Heat capacity at 300 K and linear thermal expansion coefficient at 300 K across a set of crystals of space group R-3m

Below are the heat capacity at 300 K and linear thermal expansion coefficient at 300 K of 11 crystals of space group R-3m. All values come from calculations with PET-OMAD-S in UPET.

```
crystal  isobaric heat capacity at 300 K (J/(K·mol of atoms))  linear thermal expansion at 300 K (×10⁻⁶/K)
CdGeN2                                                   20.6                                         10.5
Bi4Te3                                                   25.0                                         13.6
YOF                                                      21.3                                         13.8
YHf2B6                                                   17.1                                          6.1
Ta2VB6                                                   16.4                                          7.0
CdPbSe2                                                  25.5                                         21.1
CaHgO2                                                   21.0                                          8.7
Pd                                                       24.5                                         11.2
Nb2MoB6                                                  17.2                                          9.2
AlCu                                                     23.6                                         16.3
CsBiSe2                                                  25.5                                         24.3
```

In general, a larger linear thermal expansion coefficient at 300 K goes with a higher heat capacity at 300 K in this table. With a linear thermal expansion coefficient at 300 K of 13.8 ×10⁻⁶/K, YOF exceeds Pd (11.2 ×10⁻⁶/K) in this respect, yet the heat capacity at 300 K of YOF, 21.3 J/(K·mol of atoms), is lower than that of Pd, 24.5 J/(K·mol of atoms). Likewise, AlCu has a larger linear thermal expansion coefficient at 300 K than Bi4Te3 (16.3 ×10⁻⁶/K and 13.6 ×10⁻⁶/K, respectively), but the heat capacity at 300 K of AlCu is lower, at 23.6 J/(K·mol of atoms) against 25.0 J/(K·mol of atoms). The largest linear thermal expansion coefficient at 300 K in the table belongs to CsBiSe2 (24.3 ×10⁻⁶/K), the smallest to YHf2B6 (6.1 ×10⁻⁶/K). The 3 crystals that contain boron have a mean linear thermal expansion coefficient at 300 K of 7.4 ×10⁻⁶/K, the others one of 14.9 ×10⁻⁶/K.